### Computed volume per atom and density across crystals of space group Imm2 that contain tellurium

Here we compare volume per atom and density for 10 crystals of space group Imm2 that contain tellurium. The values come from calculations with SevenNet-l3i5, run in SevenNet.

```
crystal	volume per atom (Å³)	density (g/cm³)
HfReTe2S2	25.414	7.4
Mg5TeSe2S2	26.541	2.9
Cu2SiTe3	26.616	5.6
Mg7Te2Se2S3	27.021	3.0
Cd5TeSe2S2	29.448	5.1
GeSb2Te2Se2	29.975	5.8
Hg5TeSe2S2	30.346	7.4
Cd3TeSe2	31.929	5.4
Hg3TeSe2	32.861	7.5
MgCd2Te3	35.728	4.9
```

In this table, density and volume per atom show no clear relation. To find the density, divide the mean atomic mass by the volume per atom. Taking mass in u and volume in Å³, a factor of 1.6605 converts the result to g/cm³. Group the crystals by whether they contain cadmium. There are 3 that do, with a mean volume per atom of 32.368 Å³. The others have a mean of 28.396 Å³.